### The minimum direct gaps of crystals that contain caesium

In this table you will find 10 crystals that contain caesium. I computed their minimum direct gaps with PBE, running PySCF 2.15.1. The crystal structures had been relaxed beforehand with a different method, r2SCAN. The mean atomic mass in the table is not a result of the calculations. It follows directly from the formula.

```
crystal,structure,mean atomic mass (u),minimum direct gap (eV)
CsI,CsCl type,130,3.9
CsGeBr3,cubic perovskite,89,0.7
CsPbBr3,cubic perovskite,116,1.8
CsLi3S2,P-3m1,36,2.9
CsPbBr3,Pnma,116,3.0
Cs2IBr,P4/mmm,118,3.9
Cs2PtC2,P-3m1,97,1.2
CsSnBr3,cubic perovskite,98,0.6
CsCaBr3,cubic perovskite,83,4.8
CsI3,Pnma,128,1.9
```

A plot of mean atomic mass against minimum direct gap for these crystals would show no clear trend. The minimum direct gap ranges from 0.6 eV for CsSnBr3 up to 4.8 eV for CsCaBr3. Down the group, the minimum direct gap does not change in one direction throughout: CsGeBr3 0.7 eV, CsSnBr3 0.6 eV, CsPbBr3 (cubic perovskite) 1.8 eV.